Point defects in crystals that contain calcium: calculated distance to the site's neighbours, density of states near the Fermi level and change in volume per atom

For 7 point defects in crystals that contain calcium, the distance to the site's neighbours, density of states near the Fermi level and change in volume per atom were calculated with PBE using the unnamed plane-wave code, and the values are given below.

```
crystal     crystal structure                      defect  mean distance to neighbours (Å)  DOS within 0.4 eV of the Fermi level (states/eV per atom)  change in volume (%)
BaCaCd4Sb4               P2/m                      25% Ga                            3.113                                                       0.20                 -0.86
Ca3ZnCu2O6               P2/m                     16.7% N                            1.752                                                       0.24                  9.57
CaSi2                    R-3m  La-doped, cell of 24 atoms                            3.111                                                       0.24                  0.43
CaTl                CsCl type                    6.25% Hf                            3.222                                                       0.55                 -1.80
CaCoAgAs2               I-4m2  Ni-doped, cell of 30 atoms                            2.560                                                       0.65                  0.04
Ca3TiBi2C               P-6m2   S-doped, cell of 28 atoms                            3.367                                                       0.67                 -1.53
CaRh2             cubic Laves  Pt-doped, cell of 24 atoms                            2.701                                                       0.98                  0.32
```

Crystals with a larger distance to the site's neighbours tend to have a smaller change in volume per atom. This tendency is not followed by La-doped CaSi2 and Ni-doped CaCoAgAs2. Although La-doped CaSi2 has the larger distance to the site's neighbours (3.111 Å, compared with 2.560 Å for Ni-doped CaCoAgAs2), its change in volume per atom of 0.43 % is larger than the 0.04 % of Ni-doped CaCoAgAs2. Of all entries, S-doped Ca3TiBi2C has the largest distance to the site's neighbours, at 3.367 Å, while Ca3ZnCu2O6 with 16.7% N has the smallest, at 1.752 Å.